# Crystals that contain antimony compared by density and mean nearest-neighbour distance

This table gives the density and mean nearest-neighbour distance of 19 crystals that contain antimony. The figures were calculated, using SevenNet-l3i5 within SevenNet 0.13.0. Unlike the other columns, the mean atomic mass is fixed by the formula and was not computed.

| crystal | structure | density (g/cm³) | mean nearest-neighbour distance (Å) | mean atomic mass (u) |
|---|---|---|---|---|
| KNa2SbS4 | I-42m | 2.67 | 2.629 | 41.88 |
| CrSb2 | Pnn2 | 6.97 | 2.699 | 98.51 |
| B2SbAs | P-4m2 | 5.72 | 2.143 | 54.58 |
| InAlSb2 | Pmn2_1 | 4.83 | 2.737 | 96.33 |
| Ga4Sb3P | P-43m | 5.18 | 2.522 | 84.39 |
| AlGa3Sb4 | Amm2 | 5.05 | 2.677 | 90.40 |
| MnNiSb | I-4m2 | 7.64 | 2.552 | 78.46 |
| In3Sb2As | C222_1 | 5.37 | 2.765 | 110.48 |
| HfCoSb | half-Heusler | 9.65 | 2.718 | 119.73 |
| CdSiSb2 | I-42d | 5.08 | 2.678 | 96.00 |
| Ni4SbAs3 | Pmm2 | 7.90 | 2.458 | 72.66 |
| AlGa2Sb3 | Imm2 | 4.94 | 2.678 | 88.62 |
| SnSb2O6 | R3 | 5.41 | 2.060 | 50.91 |
| BiSbP2O8 | Pm | 5.08 | 1.647 | 43.39 |
| BaMnSb2 | I4/mmm | 5.83 | 3.072 | 108.95 |
| Na4Zn4Sb2AsP | I4mm | 4.33 | 2.766 | 58.57 |
| GaB3Sb2As2 | P3m1 | 5.73 | 2.183 | 61.94 |
| B3SbAs2 | P3m1 | 5.54 | 2.105 | 50.67 |
| In4SbAs3 | P3m1 | 5.35 | 2.701 | 100.73 |

As a general trend, a crystal with a higher mean atomic mass tends to have a larger mean nearest-neighbour distance too. The trend does not hold for CdSiSb2 and Na4Zn4Sb2AsP. Although the mean atomic mass of CdSiSb2 is higher (96.00 u against 58.57 u), its mean nearest-neighbour distance of 2.678 Å is smaller than the 2.766 Å of Na4Zn4Sb2AsP.